### Crystals of space group I-42m and their density and mean nearest-neighbour distance

The table below lists density and mean nearest-neighbour distance for 14 crystals of space group I-42m, all calculated at the PET-OMat-S level with UPET 0.3.1.

| crystal | density (g/cm³) | mean nearest-neighbour distance (Å) |
|---|---|---|
| Si7Ge | 2.69 | 2.37 |
| Cu3SbS4 | 4.61 | 2.32 |
| Li2CdGeTe4 | 4.61 | 2.69 |
| MgCd2HgS4 | 4.70 | 2.51 |
| NaAlHg2S4 | 4.80 | 2.41 |
| MgCu2SnSe4 | 4.93 | 2.48 |
| ZnGa2Se4 | 4.96 | 2.47 |
| Ga4SbAs3 | 5.13 | 2.52 |
| CdCu2I4 | 5.18 | 2.67 |
| In4GeSb2Se | 5.25 | 2.74 |
| Zn2GaAgSe4 | 5.25 | 2.49 |
| CdAg2SiTe4 | 5.55 | 2.67 |
| TiCdCu2Te4 | 5.60 | 2.64 |
| NaHf2SbO6 | 7.54 | 2.16 |

In this table, density and mean nearest-neighbour distance show no clear relation to each other. Of the crystals listed, 3 contain germanium. Their mean density is 4.18 g/cm³, while the remaining ones average 5.30 g/cm³. Among these crystals, NaHf2SbO6 has the highest density (7.54 g/cm³) and Si7Ge the lowest (2.69 g/cm³).

From calculations of this kind alone, it cannot be said whether every one of these crystals can be made. Some exist only on paper.